**Computed maximum atomic spin moment and density of states near the Fermi level for iron-doped crystals**

The maximum atomic spin moment and density of states near the Fermi level shown here for 9 iron-doped crystals come from r2SCAN calculations run in the unnamed code. All geometries were relaxed with PBEsol first, and the values here were calculated on those.

```
crystal     crystal structure                                                               defect  max. spin moment of an atom (μB)  DOS within 0.4 eV of the Fermi level (states/eV per atom)
Al4CoNiPt2               Amm2  Fe-doped, +1.5% biaxial strain in the (001) plane, cell of 32 atoms                               1.6                                                      0.345
Al4CoCu2Ir               Cmm2                                           Fe-doped, cell of 32 atoms                               2.2                                                      0.145
Si7Ge2SnC6                 Pm                                           Fe-doped, cell of 32 atoms                               2.4                                                      0.104
Zr2W2C3                   R3m                                           Fe-doped, cell of 28 atoms                               2.6                                                      0.356
Ni4CuAuSn2               R-3m                                           Fe-doped, cell of 32 atoms                               2.6                                                      0.517
Ru6WMo                  P-6m2                                           Fe-doped, cell of 24 atoms                               2.7                                                      0.882
Cu3Sn                P6_3/mmc                                           Fe-doped, cell of 24 atoms                               2.7                                                      0.286
LiCo2                P6_3/mmc                                           Fe-doped, cell of 36 atoms                               2.9                                                      0.643
Ni                        fcc                                           Fe-doped, cell of 27 atoms                               3.1                                                      1.095
```

At 1.095 states/eV per atom, the density of states near the Fermi level of Fe-doped Ni is the highest density of states near the Fermi level here. The lowest density of states near the Fermi level is that of Fe-doped Si7Ge2SnC6, at 0.104 states/eV per atom. There is a general tendency here: the maximum atomic spin moment is mostly larger where the density of states near the Fermi level is higher. Not every pair fits. The density of states near the Fermi level of Fe-doped Al4CoNiPt2 is higher than that of Fe-doped Si7Ge2SnC6 (0.345 states/eV per atom against 0.104 states/eV per atom), and still the maximum atomic spin moment of Fe-doped Al4CoNiPt2 is smaller (1.6 μB against 2.4 μB).